**Crystals of three elements: band gap, formation energy and effective electron mass**

This table holds calculated band gap, formation energy and effective electron mass for 10 crystals of three elements. The method was MS2, and the program was GPAW.

| crystal | structure | band gap (eV) | formation energy (eV/atom) | electron mass (mₑ) |
|---|---|---|---|---|
| Rb2SiF6 | Fm-3m | 7.8 | -3.0554 | 0.54 |
| Na3LiH4 | Pm-3m | 4.0 | -0.3055 | 0.63 |
| MgBeSe2 | P3m1 | 3.4 | -1.0355 | 0.25 |
| CsLi3S2 | P-3m1 | 3.1 | -1.1123 | 0.46 |
| HfPbO3 | cubic perovskite | 2.4 | -2.4792 | 0.26 |
| Cd2PbSe3 | I-4m2 | 1.2 | -0.4403 | 0.27 |
| TaGaPt | half-Heusler | 1.0 | -0.5786 | 0.19 |
| GaCuS2 | P6_3/mmc | 0.8 | -0.3738 | 0.30 |
| ScInN2 | P4/mmm | 0.7 | -0.8802 | 0.11 |
| TaAlPt | half-Heusler | 0.6 | -0.6180 | 0.14 |

A larger band gap usually goes with a larger effective electron mass in this table. Compare MgBeSe2 and GaCuS2. MgBeSe2 has the larger band gap, 3.4 eV against 0.8 eV. Its effective electron mass, 0.25 mₑ, is still smaller than the 0.30 mₑ of GaCuS2.